I calculated the elastic constant C33, elastic constant C13, longitudinal speed of sound and elastic constant C44 of 8 crystals that contain aluminium with PBEsol in VASP 6.6.1 and list the results in the table below.

```
crystal    structure  C33 (GPa)  C13 (GPa)  longitudinal speed of sound (km/s)  C44 (GPa)
ScAl2InO6      P-3m1     314.89        144                               8.274     124.34
Al2CuRu3       P-3m1     447.02        118                               6.412      90.31
Al2Mo         P6/mmm     382.02         77                               6.823      63.16
LaAl3C3     P6_3/mmc     320.80         71                               8.198     127.66
LuAl3C3     P6_3/mmc     326.89         70                               7.965     154.76
Ti3Al       P6_3/mmc     242.73         69                               6.772      58.99
LaAlSi        I4_1md     187.86         54                               5.824      68.04
ScAlAs2       P4/mmm     168.10         40                               5.537      26.11
```

Crystals with a higher longitudinal speed of sound tend to have a higher elastic constant C44 as well. An exception: ScAl2InO6 has a higher longitudinal speed of sound than LuAl3C3 (8.274 km/s against 7.965 km/s), yet its elastic constant C44 of 124.34 GPa is lower than the 154.76 GPa of LuAl3C3. At the upper end of the longitudinal speed of sound values lies ScAl2InO6 with 8.274 km/s. At the lower end lies ScAlAs2 with 5.537 km/s.